# Mean nearest-neighbour distance, density of states near the Fermi level and density for a set of crystals of space group Cmcm that contain tin

For 6 crystals of space group Cmcm that contain tin, the mean nearest-neighbour distance, density of states near the Fermi level and density were calculated with r2SCAN using the unnamed code, and the results are collected in the table below. The mean atomic mass listed in the table is not a result of the calculations but follows directly from the chemical formula.

| crystal | mean nearest-neighbour distance (Å) | DOS within 0.2 eV of the Fermi level (states/eV per atom) | density (g/cm³) | mean atomic mass (u) |
|---|---|---|---|---|
| Ag2Sn | 2.9023 | 0.24 | 9.2 | 111 |
| BaSn | 3.3205 | 0.29 | 5.3 | 128 |
| ZrSn2 | 2.9737 | 0.31 | 7.9 | 110 |
| CaCu2Sn2 | 2.7286 | 0.33 | 6.3 | 81 |
| CaSn | 3.0861 | 0.42 | 4.3 | 79 |
| KSn | 3.2832 | 0.45 | 3.2 | 79 |

The highest density of states near the Fermi level in the table belongs to KSn, at 0.45 states/eV per atom, while the lowest is that of Ag2Sn, at 0.24 states/eV per atom. A tendency can be observed for the density of states near the Fermi level to be lower in crystals whose mean atomic mass is higher, though not without exceptions. BaSn departs from this tendency: its mean atomic mass is higher than that of Ag2Sn (128 u against 111 u), yet its density of states near the Fermi level is higher (0.29 states/eV per atom against 0.24 states/eV per atom).